Here 6 sheets that contain hafnium are compared by their electron affinity and minimum direct gap, each value calculated with r2SCAN as implemented in GPAW.

| crystal | electron affinity (eV) | minimum direct gap (eV) |
|---|---|---|
| Hf4TiSe10 | 5.323 | 0.378 |
| ZrHfSe4 | 5.061 | 0.936 |
| HfSn2Se6 | 5.562 | 1.201 |
| Hf3TeSeS4 | 4.924 | 1.721 |
| Hf3SeS5 | 5.029 | 2.110 |
| HfO2 | 2.813 | 5.674 |

Of all entries, HfSn2Se6 shows the largest electron affinity (5.562 eV), while HfO2 shows the smallest (2.813 eV). As a rule, though not without exceptions, a larger minimum direct gap goes with a smaller electron affinity in this table. Against the tendency, HfSn2Se6 combines a larger minimum direct gap than Hf4TiSe10 (1.201 eV against 0.378 eV) with an electron affinity that is larger (5.562 eV against 5.323 eV).